### Point defects in crystals that contain niobium compared by distance to the site's neighbours, substitution energy and change in volume per atom

Below, distance to the site's neighbours, substitution energy and change in volume per atom for 18 point defects in crystals that contain niobium. All of it was calculated in SevenNet 0.13.0 at the SevenNet-l3i5 level.

| crystal | crystal structure | defect | mean distance to neighbours (Å) | substitution energy (eV) | change in volume (%) |
|---|---|---|---|---|---|
| TaNbO5 | P2/m | P-doped, cell of 28 atoms | 2.244 | 6.10 | 3.219 |
| HfNb3O6 | R-3 | La-doped, cell of 40 atoms | 2.362 | 0.82 | 2.816 |
| Ti2NbN3 | I4/mmm | Sn-doped, cell of 30 atoms | 2.183 | 4.78 | 1.631 |
| Nb3Al5 | Pmmm | Hg-doped, cell of 32 atoms | 2.949 | 0.97 | 0.980 |
| NbMoCN | P3m1 | Cl-doped, cell of 36 atoms | 2.409 | 1.49 | 0.979 |
| NbO | Pm-3m | F-doped, cell of 24 atoms | 2.194 | 1.20 | 0.599 |
| Hf5NbCN5 | P3m1 | Zr-doped, cell of 36 atoms | 2.346 | 0.13 | 0.558 |
| Nb3B2 | P4/mbm | Hf-doped, cell of 30 atoms | 2.509 | -0.01 | 0.515 |
| TaNbC | P3m1 | B-doped, cell of 27 atoms | 2.243 | 0.60 | 0.481 |
| Ba2TiNbO6 | P4/mmm | K-doped, cell of 30 atoms | 2.918 | 1.40 | 0.035 |
| NbAlRu2 | Heusler | Ta-doped, cell of 32 atoms | 2.681 | -0.39 | -0.063 |
| NbW2CN2 | P3m1 | Ta-doped, cell of 24 atoms | 2.305 | -0.13 | -0.218 |
| NbCuPd6 | P4/mmm | Fe-doped, cell of 32 atoms | 2.780 | 0.25 | -0.230 |
| NbC | I4/mmm | Ti-doped, −0.8% biaxial strain in the (001) plane, cell of 32 atoms | 2.193 | -1.12 | -0.305 |
| Ti3NbSi8 | Cm | Mo-doped, cell of 24 atoms | 2.657 | 0.34 | -0.366 |
| TaNb2CN2 | P-6m2 | Mo-doped, cell of 24 atoms | 2.282 | 0.90 | -0.532 |
| HfNbCN | R3m | Ti-doped, cell of 28 atoms | 2.224 | -1.17 | -0.689 |
| HfNb2CN2 | P-3m1 | O-doped, cell of 24 atoms | 2.342 | -1.46 | -0.736 |

On the whole, the crystals with a larger change in volume per atom are also the ones with a higher substitution energy. Take Hf-doped Nb3B2 and Mo-doped TaNb2CN2: the change in volume per atom is larger for Hf-doped Nb3B2 (0.515 % against -0.532 %), but the substitution energy is lower (-0.01 eV against 0.90 eV). P-doped TaNbO5 has the largest change in volume per atom in the table, 3.219 %, while O-doped HfNb2CN2 has the smallest, -0.736 %. The defect energies are for neutral defects, with atoms exchanged with the pure elements.